I calculated the elastic constant C12 and elastic constant C13 of 9 crystals that contain cobalt with PET-OMat-S, running UPET, and set out the values in the table below.

```
crystal     structure  C12 (GPa)  C13 (GPa)
LuMnCoO4          R3m      127.2        107
AlCo2Ge2        P-3m1       84.5         93
LaCoAuGe2       I-4m2       58.4         72
FeCo2Pt4         R-3m      140.5        117
Fe2CoNi           R3m      129.9         65
ScTaMnCo         P4mm      110.4         82
CoRu6Mo3         P3m1      203.5        151
Y2AlCo2As        P4mm       17.1         60
CoPtRu2Si8        R3m      125.2        145
```

I find that elastic constant C12 and elastic constant C13 tend to rise together: where the elastic constant C12 is higher, the elastic constant C13 is usually higher as well. I note an exception in Fe2CoNi and AlCo2Ge2. Although Fe2CoNi has a higher elastic constant C12 (129.9 GPa) than AlCo2Ge2 (84.5 GPa), its elastic constant C13 of 65 GPa is lower than the 93 GPa found for AlCo2Ge2. LuMnCoO4 and CoPtRu2Si8 have nearly the same elastic constant C12, 127.2 GPa and 125.2 GPa, but clearly different elastic constants C13: 107 GPa and 145 GPa. Of the crystals in the table, CoRu6Mo3 has the highest elastic constant C12, 203.5 GPa, and Y2AlCo2As the lowest, 17.1 GPa.